Band gap, volume per atom and Young's modulus of crystals of three elements

The table lists the band gap, volume per atom and Young's modulus of 12 crystals of three elements. All values were calculated with PBEsol in Quantum ESPRESSO. Band gaps calculated with PBEsol tend to be too small.

| crystal | structure | band gap (eV) | volume per atom (Å³) | Young's modulus (GPa) |
|---|---|---|---|---|
| VW3N4 | P-6m2 | 0.000 | 9.7 | 539.37 |
| LiInSe | P4/mmm | 0.000 | 24.4 | 37.52 |
| Al2RhIr | P4/mmm | 0.000 | 13.3 | 270.01 |
| TaNbC | P3m1 | 0.000 | 13.7 | 324.28 |
| LiInSe2 | R-3m | 0.778 | 21.1 | 74.02 |
| RbAgCl2 | P4/mmm | 1.325 | 27.1 | 26.99 |
| NaInS2 | R-3m | 1.785 | 20.7 | 77.18 |
| RbLaSe2 | R-3m | 2.154 | 33.0 | 49.97 |
| Li8Se3O | Pm-3m | 2.330 | 14.9 | 31.70 |
| Al2InN3 | P-3m1 | 2.479 | 9.7 | 377.64 |
| Mg3ZnO4 | P4/mmm | 2.596 | 9.5 | 268.03 |
| Li8SeO3 | Pm-3m | 2.672 | 10.3 | 84.92 |

For Young's modulus, VW3N4 stands at the top with 539.37 GPa. RbAgCl2 stands at the bottom with 26.99 GPa. Crystals with a larger volume per atom tend to have a lower Young's modulus. TaNbC and Mg3ZnO4 go against this trend. The volume per atom of TaNbC is larger (13.7 Å³ against 9.5 Å³). Yet its Young's modulus is higher: 324.28 GPa against 268.03 GPa. The mean Young's modulus is 55.63 GPa among the 5 crystals that contain selenium and 269.07 GPa among the remaining ones.